**Computed electron affinity and band gap for films with (11-20) faces**

The table gives the electron affinity and band gap of 12 films with (11-20) faces, all of which I computed at the PBE+D3(BJ) level using VASP 6.6.1. For the crystal structures, I relied on a prior relaxation performed with r2SCAN.

| crystal | crystal structure | film | electron affinity (eV) | band gap (eV) |
|---|---|---|---|---|
| Hg3TeS2(11-20) | P3m1 | 6.6 Å | 4.49 | 0.8 |
| GaAs(11-20) | wurtzite | 6.1 Å | 4.42 | 0.9 |
| InN(11-20) | wurtzite | 3.6 Å | 4.34 | 1.1 |
| Ga2BAs3(11-20) | P3m1 | 7.7 Å | 4.21 | 0.8 |
| GaInAs2(11-20) | R3m | 12.5 Å | 4.12 | 0.7 |
| Al4Sb3As(11-20) | R3m | 8.5 Å | 4.10 | 0.9 |
| AlInSbP(11-20) | R3m | 8.6 Å | 3.92 | 1.1 |
| AlGaInAs3(11-20) | P3m1 | 8.2 Å | 3.92 | 1.2 |
| Al4GaSb5(11-20) | R3m | 4.3 Å | 3.68 | 1.4 |
| In5Sb2P3(11-20) | R3m | 4.3 Å | 3.63 | 1.5 |
| MgZnSe2(11-20) | P3m1 | 10.4 Å | 3.60 | 2.3 |
| KSrCO3F(11-20) | P-6m2 | 13.1 Å | 1.80 | 3.6 |

At the upper end of the band gap values lies KSrCO3F(11-20) with 3.6 eV. At the lower end lies GaInAs2(11-20) with 0.7 eV. I observe a tendency for the band gap to decrease as the electron affinity increases, with some exceptions.

An exception is found for GaAs(11-20) and GaInAs2(11-20): the electron affinity of GaAs(11-20) is larger (4.42 eV against 4.12 eV), yet its band gap is larger (0.9 eV against 0.7 eV). Averaged over the 5 crystals that contain arsenic, the band gap is 0.9 eV. The remaining crystals average 1.7 eV.